Given: the band gap and effective electron mass of 6 crystals that contain silicon, as calculated with rev-vdW-DF2 in VASP. A separate method, PBEsol, was used to relax the structures first. The mean atomic mass follows directly from the formula and is not a calculated value.

```json
[
  {"crystal": "SiSnN2O (Cc)", "band gap (eV)": 2.3, "mean atomic mass (u)": 38.16, "electron mass (mₑ)": 0.40},
  {"crystal": "SiGe2SnO8 (Immm)", "band gap (eV)": 2.0, "mean atomic mass (u)": 35.00, "electron mass (mₑ)": 0.26},
  {"crystal": "Si3Ge3N8 (P-6)", "band gap (eV)": 3.1, "mean atomic mass (u)": 29.59, "electron mass (mₑ)": 0.36},
  {"crystal": "HfSiN2O (Cc)", "band gap (eV)": 3.5, "mean atomic mass (u)": 50.12, "electron mass (mₑ)": 0.52},
  {"crystal": "ZrSiN2O (Cc)", "band gap (eV)": 3.4, "mean atomic mass (u)": 32.66, "electron mass (mₑ)": 2.44},
  {"crystal": "SiGeN2O (Cc)", "band gap (eV)": 3.8, "mean atomic mass (u)": 28.95, "electron mass (mₑ)": 0.42}
]
```

The band gap ranges from 2.0 eV for SiGe2SnO8 to 3.8 eV for SiGeN2O. As a tendency, the effective electron mass is larger where the band gap is larger. An exception: SiGeN2O has a larger band gap than ZrSiN2O (3.8 eV against 3.4 eV), and still its effective electron mass of 0.42 mₑ is smaller than that of ZrSiN2O, 2.44 mₑ.